# Band gap, ionisation energy and electron affinity for a set of single layers

This table lists the band gap, ionisation energy and electron affinity of 8 single layers. All values were calculated with PBE in SIESTA 5.4.2. Before these calculations, all structures had been relaxed with PBEsol.

| crystal | band gap (eV) | ionisation energy (eV) | electron affinity (eV) |
|---|---|---|---|
| InClO | 2.853 | 7.4 | 4.58 |
| SiP | 1.887 | 5.7 | 3.81 |
| ZrS2 | 1.064 | 6.4 | 5.31 |
| ZrHf2SeS5 | 0.981 | 6.1 | 5.10 |
| SnPbSe2 | 0.962 | 4.1 | 3.14 |
| Zr3TeS5 | 0.683 | 5.8 | 5.14 |
| TiCrCl6 | 0.166 | 5.0 | 4.87 |
| ZrPtSe4 | 0.153 | 5.1 | 4.93 |

- As a rule, the ionisation energy is higher where the band gap is larger. This is a tendency, not a strict law.
- SiP and ZrHf2SeS5 are an example where the tendency fails: the band gap of SiP is larger (1.887 eV against 0.981 eV), and still its ionisation energy, 5.7 eV, is lower than the 6.1 eV found for ZrHf2SeS5.
- Compare SnPbSe2 with ZrPtSe4 as well: SnPbSe2 has the larger band gap of the two, 0.962 eV against 0.153 eV, and still its ionisation energy, 4.1 eV, is lower than the 5.1 eV found for ZrPtSe4.
- Compare ZrHf2SeS5 and SnPbSe2. Their band gaps, 0.981 eV and 0.962 eV, are close, while their ionisation energies are not: 6.1 eV for ZrHf2SeS5, 4.1 eV for SnPbSe2.
- Of the crystals listed, InClO has the largest band gap (2.853 eV) and ZrPtSe4 the smallest (0.153 eV).